### Computed values for crystals that contain sulfur: mean nearest-neighbour distance, density, effective hole mass and effective electron mass

The table below gives the mean nearest-neighbour distance, density, effective hole mass and effective electron mass of 8 crystals that contain sulfur, calculated with PBEsol in VASP.

```
crystal             mean nearest-neighbour distance (Å)  density (g/cm³)  hole mass (mₑ)  electron mass (mₑ)
Na2Zn2CS (P4mm)                                   2.395             3.72            0.86                0.16
MgAg2SiS4 (P1)                                    2.260             3.90            0.61                0.22
MgZn2CdSe2S2 (P2)                                 2.409             4.43            0.35                0.14
Zn3TeS2 (R3)                                      2.372             4.89            0.32                0.15
BeCd5Se3S3 (P3m1)                                 2.464             5.07            0.30                0.11
Zn2TeS (Cm)                                       2.411             5.16            0.25                0.12
Cd4Pb2Se3S3 (P3m1)                                2.617             5.64            1.07                0.28
Pt4Te3SeS4 (R3m)                                  2.458             7.91            1.39                0.35
```

The mean nearest-neighbour distances and densities broadly rise together: crystals with a larger mean nearest-neighbour distance mostly show a higher density. One departure from the tendency involves Na2Zn2CS and MgAg2SiS4. Although Na2Zn2CS has the larger mean nearest-neighbour distance of the two, at 2.395 Å against 2.260 Å, its density of 3.72 g/cm³ is lower than the 3.90 g/cm³ of MgAg2SiS4. The values of density span the interval between Na2Zn2CS, with 3.72 g/cm³, and Pt4Te3SeS4, with 7.91 g/cm³. Compare BeCd5Se3S3 and Pt4Te3SeS4: the mean nearest-neighbour distance differs little (2.464 Å against 2.458 Å), while the density differs markedly (5.07 g/cm³ against 7.91 g/cm³).